### Computed bulk modulus, volume per atom and Poisson's ratio for selected crystals that contain platinum

In the table, 18 crystals that contain platinum appear with their bulk modulus, volume per atom and Poisson's ratio. Each value was calculated with PET-OMat-S in UPET.

| crystal | structure | bulk modulus (GPa) | volume per atom (Å³) | Poisson's ratio |
|---|---|---|---|---|
| La2AuPt | Amm2 | 74.9 | 26.8 | 0.3873 |
| Li2AlPt | F-43m | 83.7 | 13.8 | 0.3068 |
| Ga2Pt | antifluorite | 92.7 | 18.2 | 0.4009 |
| Mn2Pd5Pt | P4/mmm | 146.2 | 15.1 | 0.3390 |
| Cr2Pd3Pt5 | Pm | 147.5 | 15.0 | 0.2773 |
| Fe2Ni5Pt | Pmm2 | 147.7 | 11.7 | 0.2396 |
| MnFe9PdPt | Pm | 149.6 | 12.4 | 0.3351 |
| AlCu3Pt | R3m | 150.2 | 13.4 | 0.3310 |
| NiPd2PtSi2 | P3m1 | 152.6 | 14.6 | 0.3540 |
| Pt2SiGe | P2_1/m | 154.0 | 16.1 | 0.3530 |
| CuAuPt4Sn2 | Amm2 | 155.4 | 16.8 | 0.4075 |
| Co6PtRh4Ir | P1 | 157.3 | 12.9 | 0.2492 |
| FeCoPt2 | R-3m | 181.3 | 13.8 | 0.2841 |
| Co2Ni9Pt | P4/mmm | 197.5 | 11.2 | 0.2987 |
| ZnNi3Pt2 | C2/m | 198.1 | 12.9 | 0.3450 |
| CoNi3Pt2 | C2/m | 206.8 | 12.7 | 0.3027 |
| Ni4Pt | R-3m | 210.5 | 12.0 | 0.3053 |
| Pt3W4 | I4mm | 267.5 | 15.9 | 0.3903 |

As a rule, though not without exceptions, the crystals with the higher Poisson's ratio were also those with the larger volume per atom. This did not hold for MnFe9PdPt and Cr2Pd3Pt5. Although the Poisson's ratio was higher for MnFe9PdPt (0.3351) than for Cr2Pd3Pt5 (0.2773), the volume per atom of MnFe9PdPt (12.4 Å³) was smaller than that of Cr2Pd3Pt5 (15.0 Å³).